Minimum direct gaps in a set of crystals that contain molybdenum

What follows is a table of minimum direct gaps for 10 crystals that contain molybdenum, computed with HSE06@PBE in GPAW 26.7.0. All calculations start from structures already relaxed with r2SCAN+rVV10. Mean atomic mass in the table comes from the formula, not from the calculations. Whether every crystal here can be made is not something these calculations show. Some are known only on paper.

| crystal | structure | minimum direct gap (eV) | mean atomic mass (u) |
|---|---|---|---|
| WMo3Te6Se2 | P3m1 | 0.90 | 116.3 |
| Mo4Te7Se | Pm | 1.21 | 113.0 |
| W2Mo2Se7S | P3m1 | 1.20 | 95.4 |
| WMo3O8 | Pmm2 | 2.15 | 50.0 |
| Mo4TeSe3S4 | Pm | 1.59 | 73.0 |
| MoSe2 | P6_3/mmc | 1.85 | 84.6 |
| WMoO6 | Pm | 4.05 | 47.0 |
| Mo2Te3S | Cm | 1.36 | 101.1 |
| Mo2Te2SeS | P3m1 | 1.38 | 93.0 |
| MoCl6 | Im-3m | 2.85 | 44.1 |

Mostly, the crystals with a higher mean atomic mass show a smaller minimum direct gap. Not every crystal follows the trend. For Mo4Te7Se the mean atomic mass is 113.0 u, higher than the 95.4 u of W2Mo2Se7S, and still its minimum direct gap (1.21 eV) is larger than that of W2Mo2Se7S (1.20 eV). For the 6 entries that contain selenium, the mean minimum direct gap comes to 1.35 eV. The remaining crystals average 2.60 eV.